The table lists volumes per atom for 16 crystals that contain tin, calculated with rev-vdW-DF2 in CP2K 2026.2. Unlike the other columns, mean atomic mass needs no calculation beyond the formula.

| crystal | structure | mean atomic mass (u) | volume per atom (Å³) |
|---|---|---|---|
| SnBi2Te4 | I-4m2 | 150 | 36.60 |
| WSnTe4 | P-6m2 | 135 | 29.47 |
| YAuSn | half-Heusler | 135 | 25.33 |
| SnSe | rock salt | 99 | 28.36 |
| HfSn3Se8 | P-3m1 | 97 | 26.69 |
| Cs2Sn2Br5Cl | Pmc2_1 | 94 | 36.57 |
| SiSnPbC | R3m | 92 | 20.73 |
| Sn2Se3S | P3m1 | 84 | 26.00 |
| NbW2Si5Sn | Cm | 80 | 15.21 |
| Mg2Sn2TeSe2S | Pmmm | 75 | 25.82 |
| CdSnO2 | P4mm | 66 | 18.41 |
| MgSnSeS | P4/mmm | 64 | 23.83 |
| SnGeSiC | Pmm2 | 58 | 18.78 |
| NbSnS4 | C2/m | 57 | 21.79 |
| TiSnS4 | P-6m2 | 49 | 20.74 |
| Ge3SnC4 | P3m1 | 48 | 16.69 |

Crystals with a higher mean atomic mass mostly have a larger volume per atom as well. The trend fails for NbW2Si5Sn against NbSnS4. Mean atomic mass: 80 u and 57 u. Volume per atom: 15.21 Å³ and 21.79 Å³. So NbW2Si5Sn has the higher mean atomic mass, yet its volume per atom is smaller. SnBi2Te4 has the largest volume per atom in the table, 36.60 Å³, and NbW2Si5Sn the smallest, 15.21 Å³.